Point defects in crystals that contain nitrogen compared by distance to the site's neighbours and change in volume per atom

Unnamed-code calculations at the rVV10 level gave the distance to the site's neighbours and change in volume per atom of 9 point defects in crystals that contain nitrogen shown in the table.

| crystal | crystal structure | defect | mean distance to neighbours (Å) | change in volume (%) |
|---|---|---|---|---|
| PdN2O6 | P2_1/c | Ge-doped, cell of 36 atoms | 1.73 | 4.324 |
| BN | P-6m2 | O-doped, cell of 48 atoms | 1.50 | -0.612 |
| W2N3 | P6_3/mmc | O-doped, cell of 40 atoms | 2.09 | -0.003 |
| ZrN | rock salt | C-doped, cell of 32 atoms | 2.30 | 0.439 |
| Al4B4AsN7 | Pm | 7.14% C | 1.48 | 1.800 |
| AlB6N7 | R3 | C-doped, cell of 56 atoms | 1.49 | 1.034 |
| HgCN2 | P2_1/c | Cd-doped, cell of 32 atoms | 2.25 | -1.971 |
| AlB5N6 | Cm | C-doped, cell of 36 atoms | 1.42 | 0.916 |
| AgNO2 | Imm2 | C-doped, cell of 32 atoms | 1.25 | -0.155 |

The distance to the site's neighbours ranges from 1.25 Å for C-doped AgNO2 to 2.30 Å for C-doped ZrN. Comparing the distance to the site's neighbours with the change in volume per atom for these crystals gives no clear relation. Averaged over the 4 crystals that contain boron, the distance to the site's neighbours is 1.47 Å, compared with 1.92 Å for the remaining crystals.